Density and mean nearest-neighbour distance in crystals of space group I4/mmm, calculated values

SevenNet-0 calculations in SevenNet 0.13.0 supply the density and mean nearest-neighbour distance for the 8 crystals of space group I4/mmm of this table. Unlike the other columns, the mean atomic mass follows directly from the formula.

| crystal | mean atomic mass (u) | density (g/cm³) | mean nearest-neighbour distance (Å) |
|---|---|---|---|
| Pt4Ru | 176.28 | 18.97 | 2.7371 |
| Zr2HfN3 | 67.16 | 9.22 | 2.2685 |
| LaCu2Ge2 | 82.25 | 7.44 | 2.6349 |
| ZrGa3 | 75.10 | 7.08 | 2.7757 |
| Ta2O5 | 63.13 | 5.44 | 1.9223 |
| Ca4Sb2O | 59.98 | 3.83 | 2.6959 |
| Nb2O5 | 37.97 | 3.20 | 1.9349 |
| V2O5 | 25.98 | 2.70 | 1.8095 |

The mean nearest-neighbour distance ranges from 1.8095 Å for V2O5 to 2.7757 Å for ZrGa3. The mean nearest-neighbour distance and the mean atomic mass mostly rise together across the table. Ca4Sb2O has a larger mean nearest-neighbour distance than Zr2HfN3 (2.6959 Å against 2.2685 Å). Its mean atomic mass, at 59.98 u, is nevertheless lower than the 67.16 u of Zr2HfN3.